Set: 6 crystals of space group P4/mmm. Quantities: volume per atom and density. Source: CHGNet 0.3.0 calculations in the chgnet package. Mean atomic mass comes from the formula, not from the calculations.

```
crystal    volume per atom (Å³)  mean atomic mass (u)  density (g/cm³)
FeNi                     11.190                  57.3             8.50
Ti2MnFe                  13.109                  51.6             6.54
Ba2TiRuO6                13.236                  52.0             6.52
SrCrO2                   14.318                  42.9             4.98
Ba2ZrSnO6                15.066                  58.1             6.40
BaTiSO2                  16.397                  49.9             5.05
```

A higher density usually goes with a smaller volume per atom in this table. The trend fails for Ba2ZrSnO6 against SrCrO2. Density: 6.40 g/cm³ and 4.98 g/cm³. Volume per atom: 15.066 Å³ and 14.318 Å³. The volume per atom of Ba2ZrSnO6 is larger despite the higher density. Density equals mean atomic mass divided by volume per atom. Ba2ZrSnO6 has more volume per atom than SrCrO2. But its atoms are heavier on average, 58.1 u against 42.9 u. So Ba2ZrSnO6 is denser. Of all entries, BaTiSO2 shows the largest volume per atom, 16.397 Å³. At the other end is FeNi, with 11.190 Å³.